Tabulated are calculated minimum direct gaps (HSE06@PBE, GPAW) for 9 crystals of space group Cm that contain sulfur. The calculations use structures previously relaxed with LDA. Mean atomic masses derive from the chemical formulas, not from the calculations.

| crystal | mean atomic mass (u) | minimum direct gap (eV) |
|---|---|---|
| Ge4SN4O | 39.5 | 4.2 |
| MgZn2S3 | 41.9 | 3.8 |
| Al2GaInS6 | 43.1 | 3.3 |
| ZnCd3S4 | 66.4 | 2.3 |
| Cs2Zn2Sb2SeS5 | 73.3 | 1.7 |
| Cs2Cd2Sb2SeS5 | 81.1 | 2.0 |
| Cd2HgSeS2 | 94.8 | 1.3 |
| Cd6Te3SeS2 | 100.0 | 1.4 |
| ZnPb2SeS2 | 103.8 | 1.6 |

Crystals with a higher mean atomic mass mostly have a smaller minimum direct gap. ZnPb2SeS2 and Cd2HgSeS2 run against this trend. The mean atomic mass of ZnPb2SeS2 is higher (103.8 u against 94.8 u), but its minimum direct gap is larger (1.6 eV against 1.3 eV). Averaged over the 5 crystals that contain selenium, the minimum direct gap is 1.6 eV. The remaining crystals average 3.4 eV. Extremes of minimum direct gap: Ge4SN4O at 4.2 eV and Cd2HgSeS2 at 1.3 eV.